In this section I turn to 9 crystals of space group P-6. Their minimum optical phonon frequency, elastic constant C12 and volume per atom, as listed below, come from calculations with MACE-MPA-0 that I carried out in MACE. Unlike the other columns, the mean atomic mass requires no calculation of the kind described here, since it is fixed by the formula.

| crystal | mean atomic mass (u) | min. optical phonon at Γ (cm⁻¹) | C12 (GPa) | volume per atom (Å³) |
|---|---|---|---|---|
| CaHgSnSe3 | 99 | 16 | 25.38 | 34.595 |
| Ti3Pt3Si2Ge | 95 | 60 | 104.33 | 15.219 |
| Hf3Co3Si2Ge | 93 | 89 | 128.54 | 14.787 |
| Ti3Ir3Si2Ge | 94 | 68 | 132.01 | 14.777 |
| Nb3Co3Si2Ge | 65 | 96 | 139.41 | 13.759 |
| Ta3Co3SiGe2 | 99 | 71 | 161.12 | 13.808 |
| Co3Mo3SiGe2 | 71 | 73 | 162.51 | 12.970 |
| Pd3Ir3Si2Ge | 114 | 70 | 185.21 | 14.502 |
| TaNb5N6 | 61 | 103 | 282.58 | 11.497 |

Looking down the table, I see that the crystals with a higher minimum optical phonon frequency mostly show a smaller volume per atom. I note an exception in Hf3Co3Si2Ge and Ta3Co3SiGe2. Although Hf3Co3Si2Ge has a higher minimum optical phonon frequency (89 cm⁻¹) than Ta3Co3SiGe2 (71 cm⁻¹), its volume per atom of 14.787 Å³ is larger than the 13.808 Å³ found for Ta3Co3SiGe2. No crystal in the table exceeds TaNb5N6 in minimum optical phonon frequency (103 cm⁻¹), and none falls below CaHgSnSe3 (16 cm⁻¹).